Calculations with the unnamed code at the r2SCAN+rVV10 level supply the change in volume per atom and maximum gap near the Fermi level of the 14 point defects in crystals that contain oxygen assembled in the table.

| crystal | crystal structure | defect | change in volume (%) | max. gap near the Fermi level (eV) |
|---|---|---|---|---|
| Ba3NaRu2O9 | P6_3/mmc | La-doped, cell of 30 atoms | -3.071 | 0.6 |
| In2O3 | R-3c | Ge-doped, cell of 40 atoms | -0.947 | 1.6 |
| NiO | rock salt | H-doped, cell of 32 atoms | -0.916 | 0.6 |
| ThSeO | P4/nmm | S-doped, cell of 24 atoms | -0.824 | 1.2 |
| LaAlO3 | R-3c | Sc-doped, cell of 40 atoms | -0.751 | 4.2 |
| Ba4Zr3O10 | I4/mmm | Na-doped, cell of 34 atoms | -0.691 | 3.7 |
| BiFeO3 | R3c | Te-doped, cell of 30 atoms | 1.021 | 1.5 |
| CaHf2PbO6 | Imm2 | La-doped, cell of 40 atoms | 1.085 | 3.8 |
| SrTiO3 | I4/mcm | 25% Bi | 1.382 | 2.8 |
| PbTiO3 | P4mm | As-doped, cell of 40 atoms | 2.013 | 1.0 |
| LaAsO4 | I4_1/a | Sn-doped, cell of 24 atoms | 3.173 | 4.4 |
| TiO2 | rutile | 6.25% La | 3.965 | 2.3 |
| TiZnO3 | R3c | P-doped, cell of 40 atoms | 4.119 | 1.0 |
| GeO2 | rutile | 25% Pb | 12.194 | 1.2 |

The change in volume per atom spans the range from -3.071 % for La-doped Ba3NaRu2O9 to 12.194 % for GeO2 with 25% Pb. No consistent connection between the maximum gap near the Fermi level and the change in volume per atom emerges from these data.